Comparing band gaps among crystals of space group P1

The following table gives calculated values for the band gaps of 8 crystals of space group P1. The calculations were carried out in Quantum ESPRESSO with LDA. The crystal structures used here had previously been relaxed with PBE. Only the mean atomic mass is not a calculated quantity here, as it follows from the formula.

```
crystal       band gap (eV)  mean atomic mass (u)
Hf2NbWO8                0.0                    63
SiGe                    0.0                    50
Hf4As2BrClO4            1.1                    87
Al2Ga2Se3S3             1.4                    53
Si2GePbN4O2             1.5                    42
TiSi2GeN4O2             2.5                    26
ScInSiGeO7              3.0                    34
Zr2HfTiO8               3.1                    45
```

The table suggests an inverse connection between mean atomic mass and band gap. Crystals with a higher mean atomic mass usually show a smaller band gap. The trend does not hold for Zr2HfTiO8 and TiSi2GeN4O2. Although the mean atomic mass of Zr2HfTiO8 is higher (45 u compared with 26 u), its band gap of 3.1 eV is larger than the 2.5 eV of TiSi2GeN4O2.